We calculate the density, formation energy and volume per atom of 12 crystals of space group P-6m2 with PBEsol in VASP 6.6.1, and the following table reports the results. The calculations do not produce the mean atomic mass. We obtain it from the formula.

```
crystal    density (g/cm³)  mean atomic mass (u)  formation energy (eV/atom)  volume per atom (Å³)
Cu3AsP               5.865                 59.31                       0.210                16.792
CsBaNa4              2.111                 60.37                       0.017                47.475
Sn2SbBr              5.920                109.77                      -0.284                30.788
RbLi2CuS2            3.226                 37.84                      -0.333                19.477
Sc4HgPb              7.351                 97.94                      -0.416                22.124
BaCdPt               8.850                148.27                      -0.515                27.822
Zr4AlGe              6.622                 77.42                      -0.520                19.412
Ba6LiBiN2            5.139                106.79                      -0.597                34.504
Ba2Ag2BiP            6.986                121.73                      -0.646                28.931
Cs2TiPCl             3.529                 76.02                      -0.778                35.773
ScGaN2               4.878                 35.67                      -1.078                12.143
HfTa5N6             15.263                 97.27                      -1.380                10.583
```

On the whole, the density grows with the mean atomic mass, although the trend admits exceptions. CsBaNa4 and ScGaN2 depart from the trend. With a mean atomic mass of 60.37 u, CsBaNa4 exceeds ScGaN2 (35.67 u), yet the density of CsBaNa4, 2.111 g/cm³, is lower than that of ScGaN2, 4.878 g/cm³. The heavier atoms of CsBaNa4 would by themselves make it denser than ScGaN2. The room they take up reverses this: the volume per atom is 47.475 Å³ for CsBaNa4 and 12.143 Å³ for ScGaN2. A comparison of Sn2SbBr with HfTa5N6 gives one more exception. The mean atomic mass is higher for Sn2SbBr (109.77 u) than for HfTa5N6 (97.27 u), but the density is lower for Sn2SbBr (5.920 g/cm³) than for HfTa5N6 (15.263 g/cm³). What makes Sn2SbBr less dense than HfTa5N6, in spite of its heavier atoms, is the volume per atom. It amounts to 30.788 Å³ for Sn2SbBr and to 10.583 Å³ for HfTa5N6. For Sc4HgPb the mean atomic mass is 97.94 u, for HfTa5N6 it is 97.27 u, almost the same. The density, in contrast, differs clearly: 7.351 g/cm³ and 15.263 g/cm³. Among these crystals, HfTa5N6 has the highest density, 15.263 g/cm³, and CsBaNa4 the lowest, 2.111 g/cm³.